# A look at density, density of states near the Fermi level and volume per atom in crystals that contain boron

What follows are the calculated density, density of states near the Fermi level and volume per atom of 6 crystals that contain boron. The method was PW91, and the program was VASP.

| crystal | density (g/cm³) | DOS within 0.2 eV of the Fermi level (states/eV per atom) | volume per atom (Å³) |
|---|---|---|---|
| MgB2 (P6/mmm) | 2.65 | 0.235 | 9.6 |
| ScB2 (P6/mmm) | 3.66 | 0.312 | 10.1 |
| NiB (Cmcm) | 7.10 | 0.307 | 8.1 |
| NaPt3B (P6/mmm) | 13.50 | 0.307 | 15.2 |
| LiPt3B (P6/mmm) | 13.63 | 0.312 | 14.7 |
| AgPt3B (P6/mmm) | 15.56 | 0.352 | 15.0 |

Look down the table, and a pattern appears. A higher density of states near the Fermi level generally goes with a higher density. Compare ScB2 with NaPt3B. The density of states near the Fermi level is 0.312 states/eV per atom for ScB2 and 0.307 states/eV per atom for NaPt3B. The density is 3.66 g/cm³ for ScB2 and 13.50 g/cm³ for NaPt3B. So ScB2 has the higher density of states near the Fermi level but the lower density.

Volumes calculated with PW91 tend to be a little larger than measured. As a result, its densities are slightly too low.